The table lists the effective hole mass, volume per atom and density of 21 crystals that contain magnesium, calculated with PBE in the unnamed plane-wave code. Mean atomic masses come from the chemical formulas, not from the calculations. Volumes calculated with PBE tend to be slightly larger than measured ones, which makes the densities slightly too low.

```
crystal         structure  hole mass (mₑ)  volume per atom (Å³)  density (g/cm³)  mean atomic mass (u)
MgZnCd4Te6             Cm            0.19                  34.8             5.20                   109
Mg2ZnCdTe4             P1            0.32                  33.6             4.55                    92
Mg3Zn3N4             P2/m            0.36                  12.4             4.35                    33
MgZn3Cd2Se3S3        P31m            0.37                  24.2             4.44                    65
Mg3Te2Se             P3m1            0.46                  31.8             3.54                    68
CaMg2HgS4             R3m            0.64                  20.2             4.28                    52
MgZn3O4                Cm            0.70                  12.3             4.80                    36
MgZn2PbTe4          P-4m2            0.71                  35.0             5.18                   109
Mg5SeS4               R3m            0.72                  23.8             2.29                    33
Mg7HgSe2S6             Cm            0.72                  24.5             3.06                    45
Mg5TeSe4            I-4m2            0.74                  28.3             3.31                    57
MgAlInS4             Imma            0.85                  21.1             3.31                    42
La4MgS6O           P6_3mc            0.86                  22.5             4.84                    66
Mg2SiSnN4             I-4            1.11                  12.5             4.18                    31
Mg4Cd3O7             C2/m            1.26                  11.5             5.65                    39
MgZn2Sn3O6           P3m1            1.42                  16.8             5.01                    51
Mg4Zn3O7             C2/m            1.46                   9.9             4.88                    29
Mg3Zn3Al3GaO12         Cm            1.82                  11.0             4.20                    28
MgHfSi2O7              C2            2.59                  11.8             4.76                    34
Mg3ZnSn2O8             Pm            3.64                  11.6             5.16                    36
MgCd2WO6             I4/m            3.65                  11.9             7.37                    53
```

Of all entries, MgCd2WO6 has the largest effective hole mass, at 3.65 mₑ, and MgZnCd4Te6 the smallest, at 0.19 mₑ. Broadly, a larger volume per atom goes with a smaller effective hole mass in this set.

Despite a volume per atom of 28.3 Å³, larger than the 12.4 Å³ of Mg3Zn3N4, Mg5TeSe4 has an effective hole mass of 0.74 mₑ, which is larger than the 0.36 mₑ of Mg3Zn3N4. For the 9 crystals that contain oxygen, the mean effective hole mass is 1.93 mₑ, compared with 0.60 mₑ for all other entries. Compare Mg4Cd3O7 and Mg3ZnSn2O8. Their volumes per atom are close, 11.5 Å³ and 11.6 Å³, yet their effective hole masses are 1.26 mₑ and 3.64 mₑ.